Table of band gap and formation energy for crystals that contain cadmium

For 12 crystals that contain cadmium, the table gives the band gap and formation energy as calculated with HSE06 in the unnamed code.

```
crystal,band gap (eV),formation energy (eV/atom)
MgCdTeS (Cm),2.07,-0.9854
Zr4Ti4CdAg3 (I4mm),0.00,-0.0499
CdAu2GeTe4 (I-42m),0.00,-0.1991
AlCd2AgO4 (I-42m),1.37,-1.4916
Cd2Sn2AsP3 (C2),0.92,-0.1756
ZnCd2Se3 (I2_12_12_1),0.97,-0.6568
ZnCdSe2 (Cm),1.82,-0.8029
Mg2CdHg2Te5 (C222_1),1.38,-0.6423
CdAg2GeTe4 (I-42m),0.56,-0.2680
Li2CdSiTe4 (I-42m),2.12,-0.6385
MgCdPb2P4 (I-4),0.66,-0.0683
CdCu2GeTe4 (I-42m),0.75,-0.3048
```

A higher formation energy mostly goes with a smaller band gap. One exception is Li2CdSiTe4, whose formation energy (−0.6385 eV/atom) is higher than that of AlCd2AgO4 (−1.4916 eV/atom) while its band gap (2.12 eV) is larger than that of AlCd2AgO4 (1.37 eV).